The following table gives the calculated volume per atom and lattice parameter b of 9 crystals of space group Immm that contain carbon. The calculations were carried out with PET-MAD-S 1.6 in UPET 0.3.1.

```json
[
  {"crystal": "Zr3CN2", "volume per atom (Å³)": 12.5, "b (Å)": 4.630},
  {"crystal": "Hf3CN2", "volume per atom (Å³)": 11.9, "b (Å)": 4.564},
  {"crystal": "ZrNb2C3", "volume per atom (Å³)": 11.8, "b (Å)": 4.553},
  {"crystal": "LiC", "volume per atom (Å³)": 11.8, "b (Å)": 4.855},
  {"crystal": "Hf2Ta3C5", "volume per atom (Å³)": 11.6, "b (Å)": 4.521},
  {"crystal": "Hf2VCN2", "volume per atom (Å³)": 11.0, "b (Å)": 4.396},
  {"crystal": "Ti2TaC3", "volume per atom (Å³)": 10.5, "b (Å)": 4.382},
  {"crystal": "Ti2NbCN2", "volume per atom (Å³)": 10.2, "b (Å)": 4.334},
  {"crystal": "Ti3CN2", "volume per atom (Å³)": 9.8, "b (Å)": 4.274}
]
```

Crystals with a larger volume per atom tend to have a larger lattice parameter b as well. Comparison of Hf3CN2 with LiC shows a departure from this pattern. The volume per atom of Hf3CN2 is larger (11.9 Å³ compared with 11.8 Å³), whereas its lattice parameter b is smaller (4.564 Å compared with 4.855 Å). The volume per atom ranges from 9.8 Å³ for Ti3CN2 to 12.5 Å³ for Zr3CN2. When one element is exchanged for its heavier homologue down the group, as in Ti3CN2 9.8 Å³, Zr3CN2 12.5 Å³, Hf3CN2 11.9 Å³, the volume per atom does not change in a single direction.